### Calculated formation energy, density and mean nearest-neighbour distance of crystals that contain tellurium

The following table contains calculated formation energy, density and mean nearest-neighbour distance for 9 crystals that contain tellurium. All calculations used PBE and were run in GPAW.

```
crystal	structure	formation energy (eV/atom)	density (g/cm³)	mean nearest-neighbour distance (Å)
Ga2TeS	Ima2	-0.3453	4.70	2.6146
InGeSnSb3Te8	Pm	-0.0579	6.41	2.9670
TaNbTe8	P422	-0.2923	7.12	2.8946
AlInAg2Te4	I-4	-0.3277	5.46	2.7208
AlGaCdTe4	I-4	-0.4270	5.08	2.6883
MnSnTe3	R3	-0.1384	6.37	2.7713
Zr2HfSnTe8	P2/m	-0.6544	6.27	2.9007
Ag2HgSiTe4	I-42m	-0.1195	6.13	2.6668
Li3AsTe4	I-42m	-0.4699	4.05	2.6746
```

As a rule, though not in every case, the mean nearest-neighbour distance is larger for crystals whose density is higher. A comparison of Ag2HgSiTe4 and AlGaCdTe4 runs against this tendency. Ag2HgSiTe4 has the higher density of the two (6.13 g/cm³ against 5.08 g/cm³), while its mean nearest-neighbour distance (2.6668 Å) is smaller than that of AlGaCdTe4 (2.6883 Å).